This table reports calculated mean nearest-neighbour distance and surface energy for 17 films with (001) faces that contain germanium. The calculations were made with PET-OMAD-S in UPET.

```
crystal,crystal structure,film,mean nearest-neighbour distance (Å),surface energy (J/m²)
SiGeO4(001),P-42_1m,11.1 Å,1.7976,2.5
NbIrGe(001),Pnma,14.9 Å,2.5231,2.5
GeO2(001),I4_1/amd,9.1 Å,1.8846,1.8
Ta2NbGe6(001),C222,20.4 Å,2.6395,1.8
MoGe2(001),I4/mmm,4.1 Å,2.6272,1.6
TiGe2(001),Fddd,8.8 Å,2.5745,1.6
WSiGe(001),C2/m,6.0 Å,2.5959,1.6
CoGe(001),P2_13,9.3 Å,2.3353,1.5
HfGe2(001),Cmcm,5.6 Å,2.6260,1.5
NiGe(001),Pnma,5.7 Å,2.3119,1.4
V2WGe6(001),C222,19.9 Å,2.5541,1.4
PdGe(001),Pnma,9.5 Å,2.4849,1.3
YGe3(001),Cmcm,5.8 Å,2.6063,1.1
ZrGeO4(001),I4_1/a,5.3 Å,1.8329,1.0
BaPtGe(001),P2_13,10.3 Å,2.6367,0.9
TiGe2O6(001),C2,17.3 Å,1.7467,0.7
GeTe(001),rock salt,10.7 Å,2.7440,0.5
```

Sorting the crystals by surface energy does not bring their mean nearest-neighbour distances into any recognizable pattern.